**A comparison of net spin moment per atom and density of states near the Fermi level across films with (010) faces**

The net spin moment per atom and density of states near the Fermi level of 14 films with (010) faces are given in the table below. None of these values is measured: each was calculated with PBEsol in GPAW.

```
crystal         crystal structure                     film  net moment per atom (μB)  DOS within 0.2 eV of the Fermi level (states/eV per atom)
FeCo(010)                  P2_1/m                    7.9 Å                      2.23                                                       0.98
MnFe2Co2(010)                Imm2                    3.5 Å                      2.46                                                       1.28
Fe3Ni(010)                   Cmmm                    3.9 Å                      2.26                                                       1.21
CrSb2(010)                   Pnnm                   13.5 Å                      0.93                                                       0.77
Co2Ni3Si5(010)                  –   8 Å, Co at the surface                      0.06                                                       0.51
TiTaO4(010)                  Cmmm                   10.1 Å                      0.11                                                       0.46
Ni2Pd(010)                   Immm                    3.5 Å                      0.63                                                       1.74
FeCoB2(010)                     –   8 Å, Fe at the surface                      0.38                                                       0.77
CoCu3Ag(010)                 Imm2                    3.6 Å                      0.37                                                       0.98
Co4Rh(010)                   Immm                    7.0 Å                      1.54                                                       1.29
TiAl6Ni(010)                 C2/m                    3.9 Å                      0.14                                                       0.72
MnFeCo2B4(010)                  –   8 Å, Mn at the surface                      0.47                                                       0.68
Nb5Mn3Cr2(010)                  –  11 Å, Cr at the surface                      0.12                                                       1.09
CoNiCu(010)                  Imm2                    7.0 Å                      0.77                                                       1.20
```

In most cases a higher density of states near the Fermi level goes with a larger net spin moment per atom. One exception concerns Ni2Pd(010) and FeCo(010). The density of states near the Fermi level is higher for Ni2Pd(010) (1.74 states/eV per atom) than for FeCo(010) (0.98 states/eV per atom), while the net spin moment per atom of Ni2Pd(010), at 0.63 μB, is smaller than that of FeCo(010), at 2.23 μB. A further exception is found with Nb5Mn3Cr2(010) and MnFeCo2B4(010). Here Nb5Mn3Cr2(010) has the higher density of states near the Fermi level (1.09 states/eV per atom against 0.68 states/eV per atom), yet its net spin moment per atom is smaller than that of MnFeCo2B4(010) (0.12 μB against 0.47 μB).